# Films with (001) faces: ionisation energy and mean nearest-neighbour distance from calculations

The table below lists 7 films with (001) faces with their ionisation energy and mean nearest-neighbour distance. All of these values come from PBEsol calculations run in VASP.

| crystal | crystal structure | film | ionisation energy (eV) | mean nearest-neighbour distance (Å) |
|---|---|---|---|---|
| Ta2O5(001) | C2/c | 8.1 Å | 8.4 | 1.8474 |
| CdCl2(001) | Pnnm | 5.8 Å | 7.3 | 2.4343 |
| AlGaO3(001) | C2/m | 5.6 Å | 6.7 | 1.7800 |
| KNa2SbS4(001) | I-42m | 3.9 Å | 6.2 | 2.5851 |
| MnO2(001) | rutile | 5.7 Å | 5.6 | 1.7729 |
| PbS(001) | rock salt | 11.8 Å | 4.4 | 2.7278 |
| LaY2N3(001) | – | 15 Å, La at the surface | 2.0 | 2.3840 |

Of all the crystals here, Ta2O5(001) has the highest ionisation energy, at 8.4 eV, and LaY2N3(001) has the lowest, at 2.0 eV. The ionisation energy and the mean nearest-neighbour distance seem unrelated for these crystals, at least in any way the table makes clear. If we split the table, the 3 crystals that contain oxygen average 6.9 eV in ionisation energy, and the others average 5.0 eV.